## Gap between filled and empty levels, distance to the site's neighbours and change in volume per atom of point defects in crystals that contain hydrogen

I ran PBEsol calculations in GPAW for 10 point defects in crystals that contain hydrogen, and the table collects the resulting gap between filled and empty levels, distance to the site's neighbours and change in volume per atom.

| crystal | crystal structure | defect | gap between filled and empty levels (eV) | mean distance to neighbours (Å) | change in volume (%) |
|---|---|---|---|---|---|
| ScHF2 | P4/mmm | 25% O | 0.000 | 1.50 | -4.563 |
| NaH | rock salt | Cd-doped, cell of 32 atoms | 0.000 | 2.28 | -0.439 |
| CuH | wurtzite | Pt-doped, cell of 36 atoms | 0.000 | 1.80 | 1.392 |
| NaLi2H3 | P-3m1 | Mg-doped, cell of 54 atoms | 0.000 | 2.02 | -0.016 |
| ZnSiH2O4 | Pm | Sb-doped, cell of 32 atoms | 0.000 | 2.13 | 7.707 |
| KHS | Pmc2_1 | P-doped, cell of 24 atoms | 0.352 | 1.45 | 1.925 |
| RbMgH3 | cubic perovskite | K-doped, cell of 40 atoms | 2.159 | 2.84 | -0.837 |
| CaH2 | Pnma | Ba-doped, cell of 24 atoms | 2.609 | 2.58 | 6.805 |
| CsKHCl | P4mm | Br-doped, cell of 32 atoms | 2.866 | 3.31 | 1.326 |
| K3ZnH5 | I4/mcm | Cs-doped, cell of 36 atoms | 3.255 | 3.07 | 2.741 |

The mean gap between filled and empty levels is 2.158 eV for the 3 crystals that contain potassium and 0.681 eV for all the others. On the whole, the gap between filled and empty levels rises along with the distance to the site's neighbours: where the distance to the site's neighbours is larger, the gap between filled and empty levels is usually larger too. Cd-doped NaH goes against this. Its distance to the site's neighbours is larger than that of P-doped KHS (2.28 Å against 1.45 Å), yet its gap between filled and empty levels is smaller (0.000 eV against 0.352 eV).